# Calculated minimum direct gap and volume per atom for crystals of space group Pmm2

The table lists the minimum direct gap and volume per atom of 15 crystals of space group Pmm2. All values were calculated with PBE in VASP.

\begin{tabular}{lrr}
\hline
crystal & minimum direct gap (eV) & volume per atom (Å³) \\
\hline
CaMgAsBr & 1.27 & 33.5 \\
Mg2Cd2TeSe3 & 1.02 & 29.9 \\
Zn3CdSe4 & 0.87 & 25.0 \\
ZrHf3Se8 & 0.28 & 24.0 \\
Ca2TaBiO6 & 2.11 & 17.1 \\
MgCd2SnO4 & 1.73 & 16.5 \\
CaZr2PbO6 & 3.29 & 14.8 \\
BaHf2SnO6 & 3.24 & 14.6 \\
Ba2ZrTiO6 & 2.72 & 14.4 \\
Sc3InN4 & 1.37 & 14.0 \\
AlGaIn2N4 & 0.41 & 13.0 \\
KLaTi2O6 & 2.46 & 12.3 \\
YSc6InN8 & 0.33 & 12.1 \\
Sc5In3N8 & 0.98 & 12.1 \\
Hf3SiO8 & 2.79 & 11.0 \\
\hline
\end{tabular}

No clear tendency links the volume per atom to the minimum direct gap in these data. For KLaTi2O6, the volume per atom is 12.3 Å³, and for YSc6InN8, 12.1 Å³. These are nearly the same. The minimum direct gap values, 2.46 eV and 0.33 eV, are not. Calculations of this kind do not show whether all of these crystals can be made. Some of them exist only on paper.